A table of mean nearest-neighbour distance and formation energy for crystals that contain hafnium

This table gathers calculated values of mean nearest-neighbour distance and formation energy for 13 crystals that contain hafnium. The calculations used r2SCAN and were run in VASP.

| crystal | structure | mean nearest-neighbour distance (Å) | formation energy (eV/atom) |
|---|---|---|---|
| Mg4HfSnO8 | P2/m | 2.03 | -2.92 |
| BaHfSi3O9 | P-6c2 | 1.73 | -3.37 |
| Ca2HfO4 | I4/mmm | 2.08 | -3.47 |
| Ba2Sr2ZrHf3O12 | P-1 | 2.20 | -3.71 |
| Hf3SiCN3 | P4mm | 2.15 | -1.19 |
| Zr2HfAlN4 | Pmm2 | 2.16 | -1.74 |
| HfSnTe2S2 | Imma | 2.67 | -0.75 |
| Ca3Hf3Ge2C2 | P-4m2 | 2.45 | -0.35 |
| Hf2WSiO8 | Pm | 1.92 | -3.00 |
| HfSi2 | fluorite | 2.70 | 0.29 |
| HfAlIrRu | F-43m | 2.70 | -1.08 |
| BaSrHfSnO6 | P4/mmm | 2.22 | -3.12 |
| HfTaC2 | Cm | 2.26 | -0.99 |

The formation energy and the mean nearest-neighbour distance broadly rise together: where the formation energy is higher, the mean nearest-neighbour distance is mostly larger. Mg4HfSnO8 and Ba2Sr2ZrHf3O12 go against this trend: Mg4HfSnO8 has the higher formation energy of the two (-2.92 eV/atom against -3.71 eV/atom), yet its mean nearest-neighbour distance is smaller (2.03 Å against 2.20 Å). Another counterexample comes from Hf3SiCN3 and BaSrHfSnO6. Although Hf3SiCN3 shows the higher formation energy of the two, at -1.19 eV/atom against -3.12 eV/atom, its mean nearest-neighbour distance is smaller, with 2.15 Å for Hf3SiCN3 and 2.22 Å for BaSrHfSnO6. Among these crystals, HfSi2 has the highest formation energy (0.29 eV/atom) and Ba2Sr2ZrHf3O12 the lowest (-3.71 eV/atom).